The following table gathers calculated degree of spin polarisation near the Fermi level, density of states near the Fermi level and net spin moment per atom for 6 crystals that contain rhodium. The calculations were performed in GPAW at the WC level. The crystal structures had previously been relaxed with PBEsol. The mean atomic mass depends only on the formula and is therefore not a calculated quantity.

```
crystal	mean atomic mass (u)	degree of spin polarisation (%)	DOS within 0.2 eV of the Fermi level (states/eV per atom)	net moment per atom (μB)
Fe3Rh (Fm-3m)	68	4	0.720	2.220
Co4PdPt2Rh (P2/m)	104	58	1.108	1.097
Co3Rh3Ru2 (P3m1)	86	19	1.252	0.734
CoRh (R-3m)	81	12	1.570	1.013
CoRh (CsCl type)	81	51	1.626	1.489
CoRh (C2/m)	81	2	1.644	0.827
```

At 58 %, the degree of spin polarisation near the Fermi level of Co4PdPt2Rh is the highest in the table, whereas that of CoRh (C2/m), at 2 %, is the lowest. The mean atomic mass and the degree of spin polarisation near the Fermi level broadly rise together: where the one is higher, the other is usually higher as well. The tendency does not hold for Co3Rh3Ru2 and CoRh (CsCl type). Although the mean atomic mass of Co3Rh3Ru2 is higher (86 u as against 81 u), its degree of spin polarisation near the Fermi level of 19 % is lower than the 51 % of CoRh (CsCl type).